### Calculated formation energy and density of states near the Fermi level of crystals that contain lithium

The following 18 crystals that contain lithium are listed with their formation energy and density of states near the Fermi level, as calculated with r2SCAN in the unnamed program.

```json
[
  {"crystal": "Li5Sn2 (R-3m)", "formation energy (eV/atom)": -0.438, "DOS within 0.2 eV of the Fermi level (states/eV per atom)": 0.156},
  {"crystal": "LiPbAs (P4_2/mmc)", "formation energy (eV/atom)": -0.275, "DOS within 0.2 eV of the Fermi level (states/eV per atom)": 0.180},
  {"crystal": "LiAu2As2 (I4/mmm)", "formation energy (eV/atom)": -0.083, "DOS within 0.2 eV of the Fermi level (states/eV per atom)": 0.213},
  {"crystal": "LiAlGa (P6_3/mmc)", "formation energy (eV/atom)": -0.170, "DOS within 0.2 eV of the Fermi level (states/eV per atom)": 0.220},
  {"crystal": "LiAg2 (CdI2 type)", "formation energy (eV/atom)": -0.090, "DOS within 0.2 eV of the Fermi level (states/eV per atom)": 0.274},
  {"crystal": "LiTiO2 (I4_1/amd)", "formation energy (eV/atom)": -2.876, "DOS within 0.2 eV of the Fermi level (states/eV per atom)": 0.291},
  {"crystal": "LiZn2Rh (Heusler)", "formation energy (eV/atom)": -0.422, "DOS within 0.2 eV of the Fermi level (states/eV per atom)": 0.295},
  {"crystal": "LiSi2 (I4/mcm)", "formation energy (eV/atom)": 0.418, "DOS within 0.2 eV of the Fermi level (states/eV per atom)": 0.317},
  {"crystal": "LiTiO2 (R3m)", "formation energy (eV/atom)": -2.763, "DOS within 0.2 eV of the Fermi level (states/eV per atom)": 0.395},
  {"crystal": "Li5Zn2 (R-3m)", "formation energy (eV/atom)": -0.099, "DOS within 0.2 eV of the Fermi level (states/eV per atom)": 0.410},
  {"crystal": "Na2Li (I4/mcm)", "formation energy (eV/atom)": 0.050, "DOS within 0.2 eV of the Fermi level (states/eV per atom)": 0.473},
  {"crystal": "LiIn2Ge (Heusler)", "formation energy (eV/atom)": 0.011, "DOS within 0.2 eV of the Fermi level (states/eV per atom)": 0.514},
  {"crystal": "LiTiPt2 (Heusler)", "formation energy (eV/atom)": -0.886, "DOS within 0.2 eV of the Fermi level (states/eV per atom)": 0.602},
  {"crystal": "LiIn2Sn (Heusler)", "formation energy (eV/atom)": -0.049, "DOS within 0.2 eV of the Fermi level (states/eV per atom)": 0.620},
  {"crystal": "LiZnPt6 (P4/mmm)", "formation energy (eV/atom)": -0.403, "DOS within 0.2 eV of the Fermi level (states/eV per atom)": 0.670},
  {"crystal": "LiLa2MgAg4 (P4/mmm)", "formation energy (eV/atom)": -0.210, "DOS within 0.2 eV of the Fermi level (states/eV per atom)": 0.725},
  {"crystal": "LiTaF3 (P6_3/mmc)", "formation energy (eV/atom)": -2.048, "DOS within 0.2 eV of the Fermi level (states/eV per atom)": 0.968},
  {"crystal": "CaLiY6 (P-6m2)", "formation energy (eV/atom)": 0.185, "DOS within 0.2 eV of the Fermi level (states/eV per atom)": 1.972}
]
```

There is no obvious connection here between the formation energy and the density of states near the Fermi level. Among these crystals, the density of states near the Fermi level is highest for CaLiY6 and lowest for Li5Sn2, at 1.972 states/eV per atom and 0.156 states/eV per atom respectively.